## Crystals of space group P-43m: mean nearest-neighbour distance, band gap and density

The mean nearest-neighbour distance, band gap and density of 15 crystals of space group P-43m were calculated with PBEsol, using VASP, and are given in the table. Mean atomic mass is taken from the formula alone.

```
crystal,mean nearest-neighbour distance (Å),band gap (eV),mean atomic mass (u),density (g/cm³)
Cu3Hg3P4,2.49,0.00,91.6,8.13
Cs4MoS4,2.82,0.24,84.0,3.88
Hf4Ni4Ge3Sn,2.52,0.52,107.1,10.66
Sn7C,2.49,0.00,105.4,5.98
Zn4Te3Se,2.54,1.02,90.4,5.66
GdY3Ni4Sb4,2.72,0.28,95.5,7.68
Zr3HfPt4Ge4,2.65,1.22,126.9,11.01
GaB3As4,2.15,0.40,50.2,5.31
Be4Se3O,1.93,1.44,36.1,4.31
Nb2Cd3P4,2.49,0.00,71.9,5.53
InB3N4,1.70,3.36,25.4,5.28
Zr4Co4BiSb3,2.61,1.03,97.9,8.80
Cu3SbSe4,2.53,0.00,78.5,6.54
Si3Ge4Sn,2.44,0.20,61.7,4.48
Al4AsP3,2.38,1.15,34.5,2.72
```

Mean nearest-neighbour distance tends to be larger where mean atomic mass is higher. One exception: the mean atomic mass of Hf4Ni4Ge3Sn is higher than that of Cs4MoS4, 107.1 u against 84.0 u, yet its mean nearest-neighbour distance, 2.52 Å, is smaller than 2.82 Å.